# Calculated effective electron mass, formation energy and band gap of crystals that contain selenium

For 14 crystals that contain selenium, we collect here the effective electron mass, formation energy and band gap as obtained from PBE calculations carried out in GPAW 26.7.0. Unlike the other columns, the mean atomic mass is fixed by the formula and needs no calculation.

```
crystal	mean atomic mass (u)	electron mass (mₑ)	formation energy (eV/atom)	band gap (eV)
Ag2SnPbSe4 (I-4)	107	0.405	-0.2755	0.489
Ga2Tl2Te3Se (Pma2)	126	0.486	-0.4105	0.508
MgZnSe2 (R-3m)	62	0.215	-0.8016	0.329
Zn4Te2SeS (Pm)	78	0.090	-0.5655	0.375
Cs4SnPbSe6 (Cm)	111	0.660	-0.8752	1.087
ScInSe3 (R-3c)	79	0.455	-0.9999	0.534
Pb2SeS (P-4m2)	131	0.461	-0.3749	0.480
Ca3Te2Se (P-6m2)	76	0.512	-1.6833	1.671
ZrHfSe4 (P2_1/m)	98	0.340	-1.2611	0.642
OsSnSe (Pmn2_1)	129	0.720	-0.0568	0.596
ZnCdPb6Se8 (P2/m)	128	0.128	-0.5105	0.443
Mg2Pb4SeS5 (P3m1)	93	0.542	-0.6874	1.292
BaPt2Se3 (P4_12_12)	127	0.983	-0.8876	0.748
AlInCu2Se4 (P-3m1)	73	0.134	-0.3666	0.506
```

In most cases, a crystal with a larger band gap than another also has a larger effective electron mass. An example of an exception is provided by Ca3Te2Se and OsSnSe. The band gap is larger for Ca3Te2Se (1.671 eV) than for OsSnSe (0.596 eV), but the effective electron mass is smaller for Ca3Te2Se, at 0.512 mₑ against 0.720 mₑ. At one end of the range stands Ca3Te2Se, with a band gap of 1.671 eV, and at the other MgZnSe2, with 0.329 eV. Averaged over the 3 crystals that contain zinc, the band gap is 0.382 eV, while the remaining crystals average 0.778 eV.